Table of net spin moment per atom and band gap for crystals that contain cadmium

Below are the net spin moment per atom and band gap of 12 crystals that contain cadmium. All values come from HSE06 calculations run in the unnamed code. Structures used here come from an earlier relaxation with PBE.

```
crystal     structure  net moment per atom (μB)  band gap (eV)
CdCu2SnO4       P-3m1                     0.083            0.0
CdCuSn2O6          R3                     0.100            0.0
CdNi3Ge4O8         Pm                     0.375            0.0
CdCuF4         I4/mcm                     0.167            5.0
V2MnCdO7           C2                     0.455            2.4
CdCu3O4          P3m1                     0.375            0.0
Cs2CdMoF6       Fm-3m                     0.217            0.0
CrAlCdS4         Imma                     0.429            2.2
MnCdSe2      I4_1/amd                     0.000            0.6
Eu3CdO4         Pm-3m                     2.604            0.0
Cr2CdS4        spinel                     0.857            1.8
ZnCdCu2F8        I422                     0.167            5.0
```

Within this table, the net spin moment per atom does not follow the band gap in any clear way. The largest net spin moment per atom in the table belongs to Eu3CdO4, at 2.604 μB, and the smallest to MnCdSe2, at 0.000 μB.